**Maximum atomic spin moment and change in volume per atom in a set of point defects in crystals that contain iron**

Listed here are 19 point defects in crystals that contain iron with their maximum atomic spin moment and change in volume per atom, calculated at the PBE level using Quantum ESPRESSO 7.5.

| crystal | crystal structure | defect | max. spin moment of an atom (μB) | change in volume (%) |
|---|---|---|---|---|
| FeRh | CsCl type | 12.5% Mn | 3.743 | 0.7 |
| NaFeO2 | C2/m | Cd-doped, cell of 32 atoms | 3.632 | 2.7 |
| Ba2FeMoO6 | Fm-3m | Ta-doped, cell of 40 atoms | 3.618 | 0.6 |
| BiFeO3 | R3c | Cd-doped, cell of 30 atoms | 3.519 | -3.0 |
| BaFeF4 | Cmc2_1 | Ni-doped, cell of 24 atoms | 3.492 | -0.4 |
| TiFeO3 | R3c | Mg-doped, cell of 40 atoms | 3.319 | 0.2 |
| Sr2FeO3F | P4/nmm | 16.7% N | 3.110 | -0.3 |
| AlFeNiRu | F-43m | Ir-doped, cell of 32 atoms | 2.983 | 0.2 |
| FeNiPt | P3m1 | 25% Co, −1% biaxial strain in the (0001) plane | 2.919 | -0.4 |
| FeNi3 | Cu3Au type | 25% Zn | 2.902 | 0.5 |
| Fe3Co | P4/mmm | 25% Pd | 2.751 | 3.3 |
| LaFeNi4 | P-6m2 | 12.5% Co | 2.681 | 0.0 |
| Fe2As | P4/nmm | 25% Ge | 2.515 | 0.3 |
| AlFe3 | Fm-3m | Mo-doped, cell of 32 atoms | 2.511 | 0.5 |
| Fe | bcc | 12.5% Mn | 2.244 | -0.5 |
| VFeCoGe | F-43m | Cr-doped, cell of 32 atoms | 1.991 | -0.3 |
| HfFe2 | cubic Laves | Zn-doped, cell of 24 atoms | 1.918 | 0.4 |
| TiFeSb | half-Heusler | Zr-doped, cell of 24 atoms | 1.417 | 1.4 |
| Mg3FeS8 | R-3 | 12.5% N | 0.351 | -6.4 |

The change in volume per atom is largest for Fe3Co with 25% Pd and smallest for Mg3FeS8 with 12.5% N, with values of 3.3 % and -6.4 %. The maximum atomic spin moment does not follow the change in volume per atom in any evident way here.